## Calculated band gaps of crystals of space group Cmmm that contain oxygen

The values below are calculated, not measured. They give the band gaps of 8 crystals of space group Cmmm that contain oxygen, from PBE runs in CP2K. The atomic positions and cells had been relaxed with r2SCAN before these runs. The calculations do not give the mean atomic mass. We obtain it from the formula.

```
crystal     band gap (eV)  mean atomic mass (u)
In4TeSeO4           0.000                    73
HfTi2Pb3O9          2.013                    69
La2LuTaO7           2.975                    68
ZrHf3O8             3.555                    63
Ga4TeSeO4           0.000                    55
TiWO4               0.000                    49
Zr2HfTiO8           2.509                    45
Al4TeSeO4           0.000                    38
```

Group the crystals that contain selenium. There are 3 of them, with a mean band gap of 0.000 eV. The others average 2.210 eV. For these crystals, the mean atomic mass and the band gap do not seem to be related.